Computed values of density and mean nearest-neighbour distance for crystals of space group Cmm2

Calculations with PET-MAD-S 1.6 in UPET were carried out for 19 crystals of space group Cmm2, and the resulting density and mean nearest-neighbour distance are tabulated below. No calculation is needed for the mean atomic mass, which is determined by the formula of each crystal.

```
crystal      density (g/cm³)  mean nearest-neighbour distance (Å)  mean atomic mass (u)
ZrHfTi2O8              5.919                                 1.97                 41.12
Zr2SiGeO8              5.377                                 1.87                 34.26
W2Se3O3                4.873                                 2.02                 81.57
Zr2TiTa5Si4           10.355                                 2.63                103.95
Ti2GeSnO8              5.444                                 1.93                 34.59
NbCu3Se2S2             4.827                                 2.35                 63.20
WGe2SnO8               7.510                                 1.94                 47.98
Zn3CdTe2S2             5.152                                 2.47                 78.48
Hf3Ge2PbC2             8.834                                 2.28                113.99
Si7Ge                  2.583                                 2.36                 33.65
Zr2GeSnO8              5.920                                 1.98                 41.81
ZnCd3Te2Se2            5.599                                 2.61                101.97
V2MoO8                 3.688                                 1.71                 29.62
Ta2MoO8                6.396                                 1.86                 53.26
Ti2VWS8                4.357                                 2.34                 48.92
AlGa3As2P2             4.313                                 2.40                 55.99
TaW                   17.920                                 2.76                182.39
W2S3O3                 4.316                                 1.97                 63.98
Hf2SiGeO8              7.753                                 1.87                 48.81
```

The largest mean nearest-neighbour distance in the table is found for TaW, at 2.76 Å, and the smallest mean nearest-neighbour distance for V2MoO8, at 1.71 Å. The mean atomic mass and the mean nearest-neighbour distance are seen to rise together in most cases, so that crystals with a higher mean atomic mass tend to show a larger mean nearest-neighbour distance.

If Ta2MoO8 is compared with Si7Ge, the tendency is seen to be reversed. The mean atomic mass of Ta2MoO8 (53.26 u) is higher than that of Si7Ge (33.65 u), whereas its mean nearest-neighbour distance (1.86 Å) is smaller than that of Si7Ge (2.36 Å). A second departure from the trend is seen for W2Se3O3 and AlGa3As2P2. Here the higher mean atomic mass is held by W2Se3O3, at 81.57 u as opposed to 55.99 u, whereas its mean nearest-neighbour distance of 2.02 Å is smaller than the value of 2.40 Å calculated for AlGa3As2P2. The crystals Ti2VWS8 and Hf2SiGeO8 have nearly the same mean atomic mass (48.92 u and 48.81 u), yet their values of mean nearest-neighbour distance differ clearly: 2.34 Å against 1.87 Å.

These calculations say nothing about whether each crystal can be made. Some of the crystals considered exist only on paper.